**Crystals that contain molybdenum: maximum atomic spin moments**

Using PBEsol in GPAW 26.7.0, we calculated the maximum atomic spin moments of 9 crystals that contain molybdenum, and the results are listed below. The geometries come from an earlier relaxation with PBE. The column for mean atomic mass is taken from the formula of each crystal, not from the calculations.

```
crystal     structure  mean atomic mass (u)  max. spin moment of an atom (μB)
NbCrMo4N6        P3m1                    51                               0.0
Li2Cu2MoS4      I-42m                    41                               1.2
ZrHf2MoO8          P2                    56                               1.5
Ti2VMoO8         Cmm2                    31                               1.3
MoSnO4           Cmmm                    46                               1.4
CoNiMo           I4mm                    71                               0.9
CoMo3            R-3m                    87                               1.4
HfV2MoSe8        Cmmm                    84                               1.1
HfV2MoO8         Cmmm                    42                               1.3
```

Knowing the mean atomic mass of a crystal in this set tells you little about its maximum atomic spin moment. The table spans maximum atomic spin moment values from 0.0 μB for NbCrMo4N6 up to 1.5 μB for ZrHf2MoO8. Of the crystals listed, 4 contain oxygen. Their mean maximum atomic spin moment is 1.4 μB, while the others have a mean of 0.9 μB.